The table below lists the elastic constant C44 and elastic constant C11 of 9 crystals of space group I-4m2, calculated with SevenNet-0+D3(BJ) in SevenNet. Only the mean atomic mass is taken directly from the formula rather than from the calculations.

```
crystal     C44 (GPa)  mean atomic mass (u)  C11 (GPa)
CdHg4Te5           11                 155.3      52.04
CdHg4S5            14                 107.5      70.39
ZrHfS4             19                  66.3     201.54
Lu2AsPO8           65                  48.7     268.16
Ga5In2N7          101                  48.3     284.60
ZrHfO4             24                  55.6     327.14
ScTaGe2O8          69                  41.6     351.23
ZrHfGe2O8          73                  45.2     354.45
ScTaSiGeO8         77                  37.9     367.92
```

Among the crystals considered, Ga5In2N7 has the highest elastic constant C44 (101 GPa) and CdHg4Te5 the lowest (11 GPa). Crystals with a higher elastic constant C44 tend to have a lower mean atomic mass. Not all crystals follow this pattern. The elastic constant C44 is higher for Ga5In2N7 (101 GPa) than for ScTaGe2O8 (69 GPa), whereas the mean atomic mass of Ga5In2N7 (48.3 u) is higher than that of ScTaGe2O8 (41.6 u). Those 3 crystals that contain germanium show a mean elastic constant C44 of 73 GPa, whereas the others show 39 GPa.

Calculations of this kind do not establish whether all of these crystals can be made, and some of them exist only on paper.